Computed elastic constant C44, elastic constant C12, density and entropy at 298 K for crystals that contain tellurium

Below, 6 crystals that contain tellurium with their elastic constant C44, elastic constant C12, density and entropy at 298 K, each value calculated at the PET-OMAD-S level in UPET 0.3.1.

```
crystal,C44 (GPa),C12 (GPa),density (g/cm³),entropy at 298 K (J/(K·mol of atoms))
RhTe2 (Pa-3),44.02,73.23,8.87,38
NbCu3Te4 (P-43m),17.05,21.27,6.51,40
Ga2HgTe4 (I-4),25.37,18.40,6.46,46
Cd4Te3Se (P-4m2),19.54,24.67,5.80,47
MgZnTe2 (P3m1),12.82,32.04,4.68,40
KNaTe (P4/nmm),9.55,5.54,3.07,45
```

Density tends to follow elastic constant C44: the entries with a higher elastic constant C44 mostly show a higher density. Ga2HgTe4 and NbCu3Te4 do not fit the tendency. The elastic constant C44 of Ga2HgTe4 is higher (25.37 GPa against 17.05 GPa), while its density is lower (6.46 g/cm³ against 6.51 g/cm³).